# Table of distance to the site's neighbours and maximum gap near the Fermi level for point defects in crystals that contain germanium

Here we look at 10 point defects in crystals that contain germanium. Their distance to the site's neighbours and maximum gap near the Fermi level were calculated in GPAW 26.7.0 with PBEsol, and the table below shows the results.

```
crystal   crystal structure                                                                defect  mean distance to neighbours (Å)  max. gap near the Fermi level (eV)
SiGeN2O                  Cm                                                              16.7% Al                             1.82                                3.19
Cs2GeF6               Fm-3m                                            Sn-doped, cell of 36 atoms                             1.98                                5.97
GeC                    P3m1                                             N-doped, cell of 30 atoms                             2.01                                1.65
TiGeN2O                  Cm                                                               8.33% C                             2.05                                1.45
GeSnSe4                 I-4                                                                20% Al                             2.41                                1.10
Si4Ge                  R-3m                                                              4.17% Ga                             2.42                                0.26
Si2Ge3Sn                 Cm                                                                25% Al                             2.50                                0.27
GeSe                      –                                                       5.56% Al, sheet                             2.52                                0.64
GeTe                    R3m  Sb-doped, +1.6% biaxial strain in the (0001) plane, cell of 32 atoms                             2.92                                0.28
Ge2TeSe                   –                                                         25% Br, sheet                             3.01                                0.42
```

The maximum gap near the Fermi level is largest for Sn-doped Cs2GeF6, at 5.97 eV, and smallest for Si4Ge with 4.17% Ga, at 0.26 eV. On the whole, the maximum gap near the Fermi level falls as the distance to the site's neighbours rises: where the distance to the site's neighbours is larger, the maximum gap near the Fermi level is usually smaller.

Not every pair follows the trend. Compare Ge2TeSe with 25% Br and Si4Ge with 4.17% Ga: the distance to the site's neighbours is 3.01 Å for Ge2TeSe with 25% Br and 2.42 Å for Si4Ge with 4.17% Ga, while the maximum gap near the Fermi level is 0.42 eV and 0.26 eV, so here the maximum gap near the Fermi level is larger for the crystal whose distance to the site's neighbours is larger. Compare Sn-doped Cs2GeF6 and N-doped GeC: their distance to the site's neighbours is almost the same (1.98 Å and 2.01 Å), but their maximum gap near the Fermi level clearly differs, 5.97 eV against 1.65 eV.